The table below gives mean nearest-neighbour distance, work function and net spin moment per atom for 10 films with (001) faces. All values were obtained from PBEsol calculations carried out in the unnamed code.

\begin{tabular}{lrrrrr}
\hline
crystal & crystal structure & film & mean nearest-neighbour distance (Å) & work function (eV) & net moment per atom (μB) \\
\hline
ZrTiAg(001) & – & 12 Å, Ti at the surface & 2.85 & 3.99 & 0.602 \\
ZrTiCo(001) & – & 10 Å, Zr at the surface & 2.59 & 4.04 & 0.538 \\
Co2Ni2PtRu(001) & – & 10 Å, Ru at the surface & 2.49 & 5.00 & 1.087 \\
CoRh(001) & C2/m & 7.9 Å & 2.49 & 4.91 & 1.233 \\
Co6Ru(001) & C2/m & 11.0 Å & 2.40 & 4.27 & 1.267 \\
TiAlCo4Cu2(001) & – & 8 Å, Ti at the surface & 2.39 & 4.62 & 0.409 \\
Mg4VO5(001) & I4/m & 4.2 Å & 2.10 & 1.95 & 0.289 \\
Ti2CrN3(001) & Immm & 17.5 Å & 2.03 & 3.42 & 0.339 \\
CrB(001) & Cmcm & 21.7 Å & 1.94 & 4.82 & 0.079 \\
Fe2MoB4(001) & – & 12 Å, Fe at the surface & 1.93 & 4.70 & 0.315 \\
\hline
\end{tabular}

A larger mean nearest-neighbour distance is mostly accompanied by a larger net spin moment per atom in this set, though not in every case. Compared with Co6Ru(001), ZrTiAg(001) has a larger mean nearest-neighbour distance (2.85 Å versus 2.40 Å) but a net spin moment per atom that is smaller (0.602 μB versus 1.267 μB), contrary to the general tendency. The 5 crystals that contain cobalt have a mean net spin moment per atom of 0.907 μB, the others one of 0.325 μB. The largest net spin moment per atom in the table belongs to Co6Ru(001) (1.267 μB), and the smallest to CrB(001) (0.079 μB). Co6Ru(001) and TiAlCo4Cu2(001) have nearly the same mean nearest-neighbour distance, 2.40 Å and 2.39 Å, but clearly different net spin moments per atom, 1.267 μB and 0.409 μB.